### Point defects in crystals that contain aluminium: maximum atomic spin moment, outward shift of the neighbours, defect formation energy and maximum gap near the Fermi level

Logged here are 6 point defects in crystals that contain aluminium with their maximum atomic spin moment, outward shift of the neighbours, defect formation energy and maximum gap near the Fermi level, computed at the PBE level using the unnamed plane-wave code.

| crystal | crystal structure | defect | max. spin moment of an atom (μB) | mean outward shift of neighbours (Å) | defect formation energy (eV) | max. gap near the Fermi level (eV) |
|---|---|---|---|---|---|---|
| InAlN2 | Cm | In vacancy (site 3 of 3), cell of 35 atoms | 0.6 | 0.18 | 5.5 | 0.34 |
| TaNbAl2O8 | Pnc2 | Ta vacancy, cell of 47 atoms | 0.8 | 0.17 | 17.3 | 1.85 |
| AlGa3O6 | Cm | Al vacancy, cell of 39 atoms | 0.5 | 0.25 | 11.9 | 2.28 |
| AlN | P6_3/mmc | N vacancy, cell of 47 atoms | 0.0 | -0.01 | 2.8 | 2.43 |
| Al2S3 | Cc | Al vacancy (site 2 of 2), cell of 29 atoms | 0.2 | -0.27 | 2.3 | 2.44 |
| Mg3AlGaO6 | R3m | Ga vacancy, cell of 43 atoms | 0.5 | 0.13 | 8.3 | 2.82 |

For maximum gap near the Fermi level, the extremes are the Ga vacancy in Mg3AlGaO6 at 2.82 eV and the In vacancy in InAlN2 at 0.34 eV, the former being the largest and the latter the smallest in the set. Taken across the table, the crystals with the larger maximum gap near the Fermi level mostly show the smaller outward shift of the neighbours. It does not hold for the Al vacancy in AlGa3O6 against the In vacancy in InAlN2: maximum gap near the Fermi level 2.28 eV against 0.34 eV, but outward shift of the neighbours 0.25 Å against 0.18 Å, so the outward shift of the neighbours of the Al vacancy in AlGa3O6 is larger. All defects are taken as neutral. Defect energies refer to exchange of atoms with the pure elements.